# Computed volume per atom and band gap on the k-point mesh of selected crystals of space group C2/m

We calculated the volume per atom and band gap on the k-point mesh of 6 crystals of space group C2/m with PBE+U in VASP 6.6.1, and the table summarizes the results. Gaps under 0.1 eV are given as zero.

```
crystal      volume per atom (Å³)  gap on the k-point mesh (eV)
Ba4FeRe2O12                  14.3                          1.01
RbVS2O8                      16.2                          1.97
V4InTlO9                     14.2                          1.12
Li3NbFe4O8                   10.2                          2.13
K3Fe2SbO6                    14.0                          1.96
Na3Cr6O13                    11.6                          0.00
```

RbVS2O8 has the largest volume per atom in the table (16.2 Å³), and Li3NbFe4O8 the smallest (10.2 Å³). Sorting the table by volume per atom does not bring the band gap on the k-point mesh into any recognizable order.